**Crystals of four elements: volume per atom and density**

Here are 9 crystals of four elements. For each one the table gives the volume per atom and density. These are calculated values, from PBEsol runs in GPAW.

| crystal | volume per atom (Å³) | density (g/cm³) |
|---|---|---|
| Si2GeSnC2 (P3m1) | 15.398 | 4.880 |
| Sc3Al2InN6 (Cm) | 10.570 | 5.075 |
| Hf2TiCN2 (Imm2) | 11.093 | 11.099 |
| K2WI3Br3 (R3m) | 34.248 | 4.754 |
| Al2Ga3InAs6 (Cm) | 23.767 | 4.818 |
| ScPb2SbS6 (Fm-3m) | 23.272 | 5.519 |
| AlBSbAs (Cm) | 20.586 | 4.728 |
| NbCr2MoN2 (P4mm) | 10.625 | 8.358 |
| K4CuAgP2 (C2/m) | 26.327 | 3.073 |

- On the whole, a crystal with a higher density has a smaller volume per atom. This is a tendency, not a law.
- Hf2TiCN2 is an exception. Its density is higher than that of Sc3Al2InN6 (11.099 g/cm³ against 5.075 g/cm³). Yet its volume per atom is larger: 11.093 Å³ against 10.570 Å³.
- Compare Hf2TiCN2 with Sc3Al2InN6. The first has more volume per atom but the higher density. The whole reason is its heavier atoms: 74 u on average, against 32 u. Density is mean atomic mass over volume per atom.
- K2WI3Br3 has a density of 4.754 g/cm³, and AlBSbAs one of 4.728 g/cm³. That is nearly the same. Yet the volume per atom is 34.248 Å³ for K2WI3Br3 and 20.586 Å³ for AlBSbAs.

Bear in mind that some of these crystals exist only on paper. Calculations of this kind cannot show which ones can be made.